Calculations with LDA in VASP 6.6.1 provide the densities of states near the Fermi level of 10 crystals that contain tellurium, which are set out in the table below. The crystal structures used in these calculations had previously been relaxed with r2SCAN+rVV10. The mean atomic mass listed in the table is not a result of the calculations but follows directly from the chemical formula.

```
crystal   structure  DOS within 0.2 eV of the Fermi level (states/eV per atom)  mean atomic mass (u)
Ti2Te2C      I4/mmm                                                       0.99                    73
NbMoTe4          Cm                                                       0.60                   117
MnGeTe3         R-3                                                       0.54                   102
GeSb2Te4       R-3m                                                       0.34                   118
Pt3Te4         R-3m                                                       0.33                   157
Ga4Te3S3       C2/m                                                       0.28                    76
CdSnTe2       P-6m2                                                       0.26                   122
In2GeTe4       R-3m                                                       0.25                   116
Sn3Te4         R-3m                                                       0.24                   124
Si2Te          Cmcm                                                       0.17                    61
```

The highest density of states near the Fermi level in the table is found for Ti2Te2C, namely 0.99 states/eV per atom, and the lowest for Si2Te, namely 0.17 states/eV per atom. The mean atomic mass offers little guidance as to the density of states near the Fermi level here, since the two show no clear connection across the table. Although the mean atomic mass of NbMoTe4 (117 u) is almost identical to that of In2GeTe4 (116 u), the two differ markedly in density of states near the Fermi level, with 0.60 states/eV per atom against 0.25 states/eV per atom.